Calculations with PET-MAD-S 1.6 in UPET 0.3.1 supplied the density, mean nearest-neighbour distance and formation energy for the 10 crystals of space group Amm2 listed here. No calculation was needed for the mean atomic mass, which is fixed by the composition of each crystal.

```
crystal      density (g/cm³)  mean nearest-neighbour distance (Å)  mean atomic mass (u)  formation energy (eV/atom)
Si4GeC3                  3.7                                1.950                 27.63                        0.15
TaTlF8                   6.6                                1.990                 53.73                       -2.85
HfTi3N2                  7.4                                2.100                 58.35                       -1.44
AlInB2P4                 3.6                                2.143                 35.91                       -0.17
YSc6Ga3N10               5.3                                2.149                 35.39                       -1.52
Al4SbP3                  3.0                                2.413                 40.33                       -0.54
Al3GaAs3P                3.8                                2.422                 50.80                       -0.60
TaWMoP3                 10.3                                2.473                 92.28                       -0.69
HfTi3Si8                 5.2                                2.495                 45.56                       -0.54
Mg5ZnBiAsP2              3.7                                2.500                 53.28                       -0.43
```

The density ranges from 3.0 g/cm³ for Al4SbP3 to 10.3 g/cm³ for TaWMoP3. Crystals with a higher formation energy tend, on the whole, to have a lower density. The tendency does not hold everywhere. For Si4GeC3, the formation energy is 0.15 eV/atom, above the -0.54 eV/atom of Al4SbP3, but the density of Si4GeC3, 3.7 g/cm³, is higher than that of Al4SbP3, 3.0 g/cm³. Averaged over the 3 crystals that contain aluminium, the density is 3.5 g/cm³. For the remainder, the average is 6.0 g/cm³.

It should be kept in mind that such calculations say nothing about whether every one of these crystals can be synthesised. Some are known only as theoretical structures.